We calculated the volume per atom, lattice parameter c and band gap of 6 crystals of space group P-42m that contain tellurium with r2SCAN, using the unnamed plane-wave code, and list them in the following table.

| crystal | volume per atom (Å³) | c (Å) | band gap (eV) |
|---|---|---|---|
| TaCuAg2Te4 | 30.885 | 6.036 | 1.36 |
| ZnAl2Te4 | 30.796 | 6.099 | 2.00 |
| Al2HgTe4 | 32.848 | 6.389 | 1.12 |
| Al2CdTe4 | 32.910 | 6.393 | 1.91 |
| LiTaCu2Te4 | 29.199 | 6.618 | 1.25 |
| CaAl2Te4 | 36.917 | 7.222 | 1.61 |

Knowing the volume per atom of a crystal here says little about its band gap.